Calculated values of Fermi velocity and density of states near the Fermi level are given for 16 crystals that contain nickel. The calculations used PBEsol in SIESTA 5.4.2. Structures come from an earlier relaxation with PBE.

| crystal | structure | mean Fermi velocity (×10⁵ m/s) | DOS within 0.2 eV of the Fermi level (states/eV per atom) |
|---|---|---|---|
| Al2NiCu | P4/mmm | 9.241 | 0.224 |
| NiPdSiGe | Pmm2 | 6.101 | 0.318 |
| FeNi | P4/mmm | 4.694 | 0.638 |
| Fe2NiPt | Cmmm | 4.294 | 0.642 |
| Ni2SeS | P-6m2 | 3.422 | 0.666 |
| Fe2Ni | I4/mmm | 3.594 | 0.809 |
| Fe2CoNi | Cmmm | 2.999 | 0.899 |
| Fe2CoNi | P4mm | 2.641 | 1.030 |
| FeNi2Pt | R-3m | 3.275 | 1.059 |
| Ni2RuSi | Heusler | 1.689 | 1.235 |
| NiMo | P4/nmm | 2.127 | 1.259 |
| FeNi2Pt | C2/m | 2.415 | 1.284 |
| AlCoNi | I4mm | 1.757 | 1.458 |
| Mn2CoNi | P2/m | 2.048 | 1.525 |
| CoNiSi | half-Heusler | 1.942 | 1.591 |
| NiPdPt2 | Pmmm | 2.604 | 1.644 |

Where the Fermi velocity is higher, the density of states near the Fermi level is mostly lower. NiPdPt2 and Ni2RuSi run against this: NiPdPt2 has the higher Fermi velocity (2.604 ×10⁵ m/s against 1.689 ×10⁵ m/s), yet its density of states near the Fermi level is higher, 1.644 states/eV per atom against 1.235 states/eV per atom. The mean density of states near the Fermi level is 1.301 states/eV per atom over the 5 crystals that contain cobalt and 0.889 states/eV per atom over the remainder.